For 9 crystals of space group Fm-3m, we calculated the shear modulus, volume per atom and Debye temperature. The calculations used SevenNet-0 and were carried out in SevenNet 0.13.0. The mean atomic mass comes from the formula alone, not from the calculations.

```
crystal    shear modulus (GPa)  volume per atom (Å³)  mean atomic mass (u)  elastic Debye temperature (K)
K2SiF6                      10                  15.7                  24.5                          260.9
Rb2CdHgF6                   16                  19.1                  59.8                          222.5
Na2LiAlF6                   31                  11.3                  19.4                          484.1
Ba2CoReO6                   31                  13.8                  61.6                          286.9
Mn3W                        33                  12.4                  87.2                          245.3
Ca6SnO8                     59                  14.8                  32.5                          541.6
BaSrTa2O6                   75                  13.8                  68.3                          420.0
CaV2O6                      90                  11.8                  26.4                          717.5
K2NbSbO6                   102                  13.2                  38.9                          636.0
```

Crystals with a higher shear modulus tend to have a higher Debye temperature as well. Mn3W and Na2LiAlF6 go against this tendency. Mn3W has the higher shear modulus, 33 GPa against 31 GPa. Yet its Debye temperature is lower, 245.3 K against 484.1 K. The 5 crystals that contain oxygen have a mean shear modulus of 71 GPa. The others average 22 GPa. These results say nothing about whether each crystal can be made. Some of them are purely theoretical.